**Substitution energy, maximum gap near the Fermi level, distance to the site's neighbours and change in volume per atom for a set of oxygen-doped crystals that contain nitrogen**

Each row of the table is one of 8 oxygen-doped crystals that contain nitrogen, and the columns give its substitution energy, maximum gap near the Fermi level, distance to the site's neighbours and change in volume per atom. The numbers were calculated in VASP 6.6.1 with r2SCAN.

```
crystal     crystal structure                     defect  substitution energy (eV)  max. gap near the Fermi level (eV)  mean distance to neighbours (Å)  change in volume (%)
Ge3N4                    P31c  O-doped, cell of 28 atoms                    -0.173                                2.10                             1.91                 1.847
Si2GeN4                  Imma  O-doped, cell of 28 atoms                    -0.436                                2.33                             2.02                 1.046
AlN                  P6_3/mmc  O-doped, cell of 48 atoms                     0.775                                3.89                             2.03                 0.809
InAlN2                    R3m  O-doped, cell of 28 atoms                    -2.031                                1.10                             2.09                 0.350
Sc3Al2N5                 R-3m  O-doped, cell of 40 atoms                    -2.634                                0.98                             2.21                -0.167
Sc3Ga2InN6                 Cm  O-doped, cell of 24 atoms                    -2.171                                1.81                             2.28                 0.139
YSc3AlN5                   Cm  O-doped, cell of 30 atoms                    -3.007                                0.81                             2.32                -0.510
Y2Sc3N5                  Immm  O-doped, cell of 30 atoms                    -3.155                                0.59                             2.37                -0.424
```

- Of the crystals listed, O-doped AlN has the largest maximum gap near the Fermi level (3.89 eV) and O-doped Y2Sc3N5 the smallest (0.59 eV).
- Across the table, a larger maximum gap near the Fermi level tends to go with a higher substitution energy.
- O-doped Si2GeN4 and O-doped Ge3N4 are an example where the tendency fails: the maximum gap near the Fermi level of O-doped Si2GeN4 is larger (2.33 eV against 2.10 eV), and still its substitution energy, -0.436 eV, is lower than the -0.173 eV found for O-doped Ge3N4.
- If you separate the 4 crystals that contain scandium from the others, their mean maximum gap near the Fermi level is 1.05 eV, against 2.35 eV for the remainder.

Defect energies in this set are for neutral defects, with atoms exchanged with the pure elements.